Each row holds one of 12 films with (111) faces that contain cobalt, with its work function, maximum atomic spin moment and mean nearest-neighbour distance as calculated by PBEsol in Quantum ESPRESSO.

```
crystal         crystal structure                     film  work function (eV)  max. spin moment of an atom (μB)  mean nearest-neighbour distance (Å)
Co2Ru3(111)                     –  11 Å, Co at the surface                4.88                              1.78                                 2.54
Co2Rh3(111)                     –  11 Å, Co at the surface                4.86                              2.02                                 2.54
TiCo3(111)             Cu3Au type                    6.1 Å                4.94                              1.35                                 2.48
Mn2Co3Ni3(111)                  –   8 Å, Co at the surface                5.11                              3.19                                 2.46
FeCo3(111)             Cu3Au type                    6.0 Å                5.19                              2.72                                 2.44
FeCo(111)                       –   8 Å, Fe at the surface                5.28                              2.42                                 2.44
Fe2Co3Ni3(111)                  –   8 Å, Co at the surface                5.18                              2.78                                 2.43
CoPd(111)                       –   8 Å, Pd at the surface                5.17                              1.81                                 2.42
CoAu(111)                       –   8 Å, Au at the surface                5.09                              1.73                                 2.40
AlCo3(111)             Cu3Au type                    4.1 Å                4.82                              1.58                                 2.39
Co(111)                       fcc                    4.0 Å                5.18                              1.78                                 2.36
Cr6Co(111)                      –  11 Å, Co at the surface                4.58                              1.23                                 2.35
```

The data show a tendency for the work function to follow the maximum atomic spin moment, so crystals with a larger maximum atomic spin moment mostly show a larger work function. The tendency does not hold for Co2Rh3(111) and CoAu(111). Although Co2Rh3(111) has a larger maximum atomic spin moment (2.02 μB, against 1.73 μB for CoAu(111)), its work function of 4.86 eV is smaller than the 5.09 eV of CoAu(111). Mn2Co3Ni3(111) also breaks the tendency: its maximum atomic spin moment of 3.19 μB is larger than the 2.42 μB of FeCo(111), yet its work function of 5.11 eV is smaller than the 5.28 eV of FeCo(111). Cr6Co(111) shows the smallest maximum atomic spin moment (1.23 μB), while Mn2Co3Ni3(111) shows the largest (3.19 μB).